### Computed ionisation energy, minimum direct gap and electron affinity of films that contain sulfur

This table holds calculated ionisation energy, minimum direct gap and electron affinity for 9 films that contain sulfur. The calculations used WC and were run in GPAW 26.7.0. For the structures, I used the result of a relaxation with PBEsol done before these runs.

```
crystal             crystal structure                     film  ionisation energy (eV)  minimum direct gap (eV)  electron affinity (eV)
Ca2SF2(11-20)                       –  10 Å, Ca at the surface                   4.631                    3.188                     1.5
Na3PS4(001)                         –   14 Å, S at the surface                   5.721                    2.372                     3.3
Ca6Pb4S5F10(11-20)                  –  10 Å, Pb at the surface                   4.987                    2.299                     2.7
Mg3HgTe2S2(11-20)                P3m1                    6.5 Å                   5.552                    2.071                     3.5
NaBiS2(11-20)                    R-3m                    8.0 Å                   4.773                    1.950                     3.0
CdS(110)                  zinc blende                   18.6 Å                   6.032                    1.319                     4.7
Pb2SeS(110)                    P4/mmm                    6.0 Å                   4.382                    1.302                     3.1
Si6SO11(10-11)                      –   14 Å, S at the surface                   6.166                    1.147                     5.0
Cd3Se2S(010)                     Imm2                   19.1 Å                   5.739                    0.994                     4.7
```

In this set, Ca2SF2(11-20) has the largest minimum direct gap and Cd3Se2S(010) the smallest minimum direct gap, with values of 3.188 eV and 0.994 eV. The electron affinity and the minimum direct gap tend to move in opposite directions in this set. The tendency does not hold for Na3PS4(001) and NaBiS2(11-20). With 3.3 eV against 3.0 eV, Na3PS4(001) has the larger electron affinity, but its minimum direct gap, 2.372 eV, is larger than that of NaBiS2(11-20), 1.950 eV.